Below, the minimum direct gaps of 12 crystals that contain gallium are shown. These values were obtained from G0W0@HSE06 calculations in VASP. Before these calculations, the structures had been relaxed with r2SCAN. The mean atomic mass is fixed by the formula. It is not obtained from the calculations.

```
crystal             minimum direct gap (eV)  mean atomic mass (u)
Sc2AlGaN4 (I-4)                         4.4                  30.3
Sc2GaInN4 (Cm)                          2.8                  41.3
ScGa3C3 (P6_3/mmc)                      2.6                  41.5
YGaN2 (R-3m)                            3.1                  46.7
AlGa2In2P5 (R3m)                        2.1                  55.1
Ga3InP4 (P-43m)                         2.3                  56.0
AlGa2As2P (Imm2)                        2.5                  57.9
AlGa3As3P (Pmm2)                        2.2                  61.5
Ba2TaGaO6 (Fm-3m)                       6.1                  62.1
Ga3InAs4 (P-43m)                        1.2                  78.0
Ga3InSb4 (P-43m)                        0.7                 101.4
AlGaIn2Te4 (I-42m)                      0.6                 104.6
```

Crystals with a higher mean atomic mass mostly have a smaller minimum direct gap. This is a tendency, not a strict rule. Ba2TaGaO6 is an exception. Its mean atomic mass is higher than that of ScGa3C3 (62.1 u against 41.5 u). Yet its minimum direct gap, 6.1 eV, is larger than that of ScGa3C3, 2.6 eV. The crystals that contain indium number 6. A mean minimum direct gap of 1.6 eV is found for them, against 3.5 eV for the rest.